Volume per atom and formation energy in a set of crystals of two elements

The table below gives the volume per atom and formation energy of 21 crystals of two elements, calculated with r2SCAN in the unnamed plane-wave code.

```
crystal              volume per atom (Å³)  formation energy (eV/atom)
AuSn (Cmcm)                          22.1                       -0.08
ThFe2 (I4/mmm)                       19.5                        0.44
Th3Au4 (R-3)                         24.7                       -0.73
Zn5Au (P-62m)                        14.5                       -0.12
MgAg7 (P-6m2)                        17.4                       -0.06
CuW (Pmma)                           13.8                        0.38
Al2Ru (CdI2 type)                    14.8                       -0.32
Ag3P (ReO3 type)                     27.2                        0.22
Al6Se7 (P2_1/m)                      21.5                       -0.73
TaAl2 (P6_222)                       16.6                       -0.07
ZrH2 (I4/mmm)                         9.2                       -0.64
CoF2 (P4_2/mnm)                      11.5                       -2.25
CuPt7 (Fm-3m)                        14.9                       -0.09
Zr3C (R-3c)                          19.1                       -0.49
TaGe (Cmcm)                          16.7                       -0.05
Sc8Te (P-62m)                        24.5                       -0.33
WN (P6_3/mmc)                        10.1                       -0.28
Cu2Au (cubic Laves)                  13.5                        0.02
CoAu3 (Cu3Au type)                   16.4                        0.11
ZnPb3 (P6_3/mmc)                     27.7                        0.16
Ga3Mo2 (P4/m)                        15.2                       -0.03
```

There is no evident trend linking the volume per atom to the formation energy across these entries. In terms of volume per atom, ZnPb3 (27.7 Å³) and ZrH2 (9.2 Å³) mark the two ends of the range.